The table lists minimum direct gaps for 8 crystals of two elements, calculated at the PBE0 level with the unnamed plane-wave code. The geometries were relaxed with PBE+D3(BJ) prior to these calculations. The mean atomic mass is not a calculated result but follows from the formula.

```
crystal  structure  mean atomic mass (u)  minimum direct gap (eV)
TiF4        I4/mmm                 24.77                     5.81
GeF4        I4/mmm                 29.72                     7.22
SnF4        I4/mmm                 38.94                     6.36
GaS          P-6m2                 50.89                     3.29
PbF4        I4/mmm                 56.64                     4.86
GaSe         P-6m2                 74.35                     2.31
WS2            R3m                 82.65                     3.08
GaTe         P-6m2                 98.66                     1.83
```

Among these crystals, the largest minimum direct gap belongs to GeF4 and the smallest minimum direct gap to GaTe. Where the mean atomic mass is higher, the minimum direct gap is mostly smaller. Compare GeF4 with TiF4: the mean atomic mass is 29.72 u against 24.77 u, while the minimum direct gap is 7.22 eV against 5.81 eV, so the minimum direct gap of GeF4 is larger despite its higher mean atomic mass. Along GaS 3.29 eV, GaSe 2.31 eV, GaTe 1.83 eV, where only one element changes down its group, the minimum direct gap falls at each step.